# Films with (10-10) faces: ionisation energy and band gap

For 7 films with (10-10) faces I ran LDA calculations in SIESTA 5.4.2. The table gives the resulting ionisation energy and band gap. The structures were relaxed beforehand with r2SCAN.

```
crystal	crystal structure	film	ionisation energy (eV)	band gap (eV)
MgZn2Cd3O6(10-10)	P31m	5.1 Å	5.95	1.389
Zn2CdHg3Se3S3(10-10)	P31m	6.2 Å	5.94	1.913
YAuO2(10-10)	P6_3/mmc	9.2 Å	5.57	2.664
InN(10-10)	wurtzite	6.1 Å	5.44	0.783
MgPb3S4(10-10)	R-3m	5.8 Å	4.86	0.263
GaSb(10-10)	wurtzite	14.9 Å	4.53	0.450
SiGe(10-10)	wurtzite	13.6 Å, H-capped	4.40	0.714
```

Of all entries, YAuO2(10-10) has the largest band gap (2.664 eV) and MgPb3S4(10-10) the smallest (0.263 eV). Crystals with a larger band gap mostly have a higher ionisation energy too. YAuO2(10-10) and MgZn2Cd3O6(10-10) go against this. YAuO2(10-10) has the larger band gap (2.664 eV against 1.389 eV), yet its ionisation energy is lower: 5.57 eV against 5.95 eV.